We report here the change in volume per atom and distance to the site's neighbours of 8 aluminium-doped crystals, each calculated with PBEsol in VASP 6.6.1.

| crystal | crystal structure | defect | change in volume (%) | mean distance to neighbours (Å) |
|---|---|---|---|---|
| Ba2TiPbO6 | P4mm | Al-doped, cell of 40 atoms | −0.470 | 1.8852 |
| ZrCuSi2 | P4/nmm | Al-doped, cell of 32 atoms | 0.549 | 2.7492 |
| Ga2O3 | C2/m | Al-doped, cell of 30 atoms | −0.746 | 1.7835 |
| Cu | hcp | Al-doped, +1.5% biaxial strain in the (0001) plane, cell of 36 atoms | 0.010 | 2.5558 |
| MgCdO2 | P-4m2 | Al-doped, cell of 32 atoms | −0.650 | 1.8032 |
| CaPbF4 | R-3m | Al-doped, −1% biaxial strain in the (0001) plane, cell of 24 atoms | −0.120 | 2.1981 |
| Si9Ge | Cm | Al-doped, cell of 30 atoms | 0.831 | 2.4311 |
| Os | hcp | Al-doped, cell of 36 atoms | 0.099 | 2.7253 |

Of all entries, Al-doped Si9Ge has the largest change in volume per atom (0.831 %) and Al-doped Ga2O3 the smallest (−0.746 %). Across the table, change in volume per atom and distance to the site's neighbours broadly rise together. Exceptions do occur. Al-doped Si9Ge has a larger change in volume per atom than Al-doped Os (0.831 % against 0.099 %), yet its distance to the site's neighbours is smaller (2.4311 Å against 2.7253 Å). The 3 crystals that contain oxygen have a mean change in volume per atom of −0.622 %, compared with 0.274 % for the rest.